### Films with (110) faces that contain sulfur: band gap, electron affinity and ionisation energy

In the table below, 13 films with (110) faces that contain sulfur are listed together with their band gap, electron affinity and ionisation energy, which were calculated with PBEsol using VASP.

```
crystal,crystal structure,film,band gap (eV),electron affinity (eV),ionisation energy (eV)
CuInS2(110),I-42d,7.8 Å,0.741,4.400,5.14
Li2S(110),antifluorite,16.1 Å,3.382,2.010,5.39
Hg2SeS(110),Pmc2_1,11.0 Å,0.436,4.965,5.40
Pb3SeS2(110),I4/mmm,11.9 Å,0.994,3.401,4.40
Ba3Ca2S5(110),–,"11 Å, Ca at the surface",1.353,3.157,4.51
Cd2SeS(110),P4/mmm,5.5 Å,0.661,4.631,5.29
PdPtS2(110),Pmm2,9.0 Å,0.164,5.302,5.47
Ba3Sr2S5(110),–,"11 Å, Sr at the surface",1.550,2.569,4.12
Sn2SeS3(110),Imm2,5.2 Å,1.048,4.660,5.71
RuS2(110),Pa-3,7.9 Å,0.154,4.696,4.85
BaS(110),rock salt,15.7 Å,1.542,2.267,3.81
ZnS(110),zinc blende,17.1 Å,2.271,3.760,6.03
Hg3SeS2(110),–,"12 Å, Se at the surface",0.319,4.952,5.27
```

Crystals with a larger electron affinity mostly have a smaller band gap. This does not hold for Hg2SeS(110) and RuS2(110). The electron affinity of Hg2SeS(110) is larger (4.965 eV against 4.696 eV), but its band gap is larger (0.436 eV against 0.154 eV). The tendency is also not followed by Sn2SeS3(110) and CuInS2(110). For Sn2SeS3(110), the electron affinity (4.660 eV) is larger than for CuInS2(110) (4.400 eV), but the band gap (1.048 eV) is larger than for CuInS2(110) (0.741 eV). The mean electron affinity is 2.664 eV among the 3 crystals that contain barium and 4.278 eV among those that do not. The electron affinity ranges from 2.010 eV for Li2S(110) to 5.302 eV for PdPtS2(110).